Below are 12 tellurium vacancies in crystals that contain tellurium with their gap between filled and empty levels, outward shift of the neighbours and defect formation energy, all computed with PBE using VASP.

\begin{tabular}{lrrrrr}
\hline
crystal & crystal structure & defect & gap between filled and empty levels (eV) & mean outward shift of neighbours (Å) & defect formation energy (eV) \\
\hline
GeSb2Te4 & – & Te vacancy (next to 3 Ge), sheet, cell of 27 atoms & 0.0 & 0.22 & 1.7 \\
Bi2Sb2Te3S3 & – & Te vacancy (site 2 of 3), sheet, cell of 19 atoms & 0.0 & -0.09 & 1.6 \\
BaTiTe2H2 & Pmm2 & Te vacancy (10-fold site), +0.75\% biaxial strain in the (100) plane, cell of 23 atoms & 0.1 & -0.15 & 1.5 \\
Cd3TeSeS & P3m1 & Te vacancy (site 2 of 2), cell of 35 atoms & 0.2 & -0.36 & 2.0 \\
ZnHgTeSe & Pmm2 & Te vacancy, +0.5\% biaxial strain in the (100) plane, cell of 31 atoms & 0.5 & -0.12 & 1.3 \\
Mg2Zn3Te4Se & R3m & Te vacancy (site 4 of 4), cell of 29 atoms & 0.6 & -0.31 & 3.1 \\
Cd2TeSe & P-4m2 & Te vacancy, cell of 31 atoms & 0.9 & -0.12 & 2.2 \\
ZnCdTe2 & R3m & Te vacancy (next to 1 Cd and 3 Zn), cell of 27 atoms & 1.2 & 0.01 & 2.5 \\
Mg4TeSeS2 & P3m1 & Te vacancy, cell of 31 atoms & 1.2 & -0.26 & 2.8 \\
Zn4TeSe3 & P-43m & Te vacancy, cell of 31 atoms & 1.3 & -0.21 & 2.9 \\
MgCdTe2 & R3m & Te vacancy (next to 3 Cd and 1 Mg), cell of 27 atoms & 1.4 & -0.13 & 2.6 \\
ZnTe & Imm2 & Te vacancy, −3\% biaxial strain in the (110) plane, cell of 31 atoms & 1.5 & -0.15 & 2.6 \\
\hline
\end{tabular}

The defect formation energy is highest for the Te vacancy in Mg2Zn3Te4Se (3.1 eV) and lowest for the Te vacancy in ZnHgTeSe (1.3 eV). On the whole, the defect formation energy is higher for crystals whose gap between filled and empty levels is larger. Not every pair fits. Although the gap between filled and empty levels of the Te vacancy in MgCdTe2 is larger than that of the Te vacancy in Mg2Zn3Te4Se (1.4 eV, 0.6 eV), its defect formation energy, 2.6 eV, is lower than the 3.1 eV of the Te vacancy in Mg2Zn3Te4Se. Mean defect formation energy: 2.8 eV for the 3 crystals that contain magnesium, 2.0 eV for the remaining ones.

Defect energies are given for neutral defects, with atoms exchanged with the pure elements.